This table holds 7 films that contain titanium. The mean nearest-neighbour distance and work function shown for each were calculated with PBEsol in SIESTA 5.4.2.

```
crystal       crystal structure                    film  mean nearest-neighbour distance (Å)  work function (eV)
TiVSi4(010)                Amm2                   5.2 Å                                 2.48                4.35
TiCu(100)                P4/nmm                   9.2 Å                                 2.54                3.13
TiZn(110)             CsCl type                   8.8 Å                                 2.68                4.05
ZrTiSi2(100)             Pmn2_1                   3.7 Å                                 2.52                3.85
HfTiRu2(110)                  –  9 Å, Ti at the surface                                 2.60                4.13
Ti2Nb(11-20)                  –  9 Å, Nb at the surface                                 2.71                3.35
Ti2Al(11-20)                  –  9 Å, Al at the surface                                 2.79                4.10
```

Among these crystals, knowing the work function tells me little about the mean nearest-neighbour distance. Of all entries, TiVSi4(010) has the largest work function, at 4.35 eV, and TiCu(100) the smallest, at 3.13 eV.